**Table of volume per atom, formation energy and density for crystals that contain selenium**

The following volume per atom, formation energy and density of 12 crystals that contain selenium were calculated with VASP 6.6.1 at the r2SCAN+D4 level.

```
crystal	structure	volume per atom (Å³)	formation energy (eV/atom)	density (g/cm³)
Se3S	Im-3m	20.708	0.31	5.4
CsSeN	Amm2	27.823	0.16	4.5
AgSe3	Im-3m	20.863	0.04	6.9
Bi3Se4	R-3m	29.307	-0.35	7.6
Ga2Se2S3	C2/m	22.798	-0.48	4.1
Mg2SbSe2	P6_3/mmc	25.233	-0.55	4.3
Ga4TeSeS2	P3m1	24.471	-0.63	4.7
GaIn3Se4	P3m1	28.466	-0.65	5.3
ZnCd2HgSe2S2	R3m	25.462	-0.66	5.8
Bi4Se3SCl4	Pm	27.822	-0.81	6.2
Bi2SeSCl2	Pmc2_1	27.475	-0.82	6.0
K4SeS	R-3m	35.481	-1.27	2.1
```

Sorting by formation energy does not bring the densities into any clear order.